**Computed Fermi velocities for crystals of space group R-3m that contain nitrogen**

For 6 crystals of space group R-3m that contain nitrogen I computed the Fermi velocities with r2SCAN+rVV10. The calculations were carried out in VASP 6.6.1, and the table summarizes the results. Before these calculations, I had relaxed all structures with PBEsol. The mean atomic mass follows from the formula and does not depend on the calculations.

```
crystal,mean atomic mass (u),mean Fermi velocity (×10⁵ m/s)
NbMoN2,54,5.7
ZrMoN2,54,4.9
Nb2CN,53,7.6
TiMoN2,43,5.5
ZrTiN2,42,7.0
Ca2N,31,5.1
```

The Fermi velocity and the mean atomic mass show no consistent relation across these crystals.